Crystals of four elements: densities of states near the Fermi level

The table gives calculated densities of states near the Fermi level for 9 crystals of four elements. The calculations were done in CP2K at the PBE level. For the crystal structures we relied on a previous relaxation done with r2SCAN. We did not need any calculation for the mean atomic mass, because it comes straight from the formula.

```
crystal	DOS within 0.2 eV of the Fermi level (states/eV per atom)	mean atomic mass (u)
Ba2TaSbO6 (P4/mmm)	0.112	67.34
TaNb3VN5 (Cm)	0.130	58.06
ZrNb2MoN4 (Cm)	0.304	53.63
ZrHf3TiN5 (Imm2)	0.333	74.46
HfTaNbN3 (I4mm)	0.358	82.39
ZrHfSiGe (Pmm2)	0.412	92.61
ZrWMo2N4 (P2/m)	0.456	65.37
HfRuWC (P-6m2)	0.479	118.85
Zr2Si3Sn2C3 (P3m1)	0.527	54.02
```

Comparing the mean atomic mass with the density of states near the Fermi level does not show a clear pattern for these crystals. The 3 crystals that contain tantalum have a mean density of states near the Fermi level of 0.200 states/eV per atom, compared with 0.418 states/eV per atom for the others.